Table of density of states near the Fermi level and elastic constant C11 for crystals that contain niobium

This data set lists the density of states near the Fermi level and elastic constant C11 of 12 crystals that contain niobium, all calculated with PBEsol in the unnamed code.

| crystal | DOS within 0.2 eV of the Fermi level (states/eV per atom) | C11 (GPa) |
|---|---|---|
| Li2NbF6 (P-31m) | 1.499 | 95 |
| Ta3Nb (Fm-3m) | 1.366 | 284 |
| Nb8Sn (I4/mmm) | 1.095 | 210 |
| Nb2Mo (I4/mmm) | 0.872 | 358 |
| NbNi2Si2 (I4/mmm) | 0.600 | 284 |
| NbMo (CsCl type) | 0.564 | 409 |
| NbSiC2 (R3m) | 0.468 | 372 |
| NbMoN2 (P-6m2) | 0.439 | 617 |
| HfTiNbN3 (P3m1) | 0.379 | 509 |
| TaNb3CN3 (P3m1) | 0.349 | 292 |
| NbSi3C4 (P3m1) | 0.321 | 424 |
| NbMo3CN3 (P3m1) | 0.320 | 638 |

In general, the density of states near the Fermi level runs against the elastic constant C11: where the elastic constant C11 is higher, the density of states near the Fermi level is usually lower. Set against TaNb3CN3, NbMo breaks the pattern: with 409 GPa its elastic constant C11 is higher than the 292 GPa of TaNb3CN3, but with 0.564 states/eV per atom its density of states near the Fermi level is higher than the 0.349 states/eV per atom of TaNb3CN3. The 4 crystals that contain nitrogen have a mean elastic constant C11 of 514 GPa, compared with 304 GPa for the rest. The elastic constant C11 is highest for NbMo3CN3, with 638 GPa, and lowest for Li2NbF6, with 95 GPa.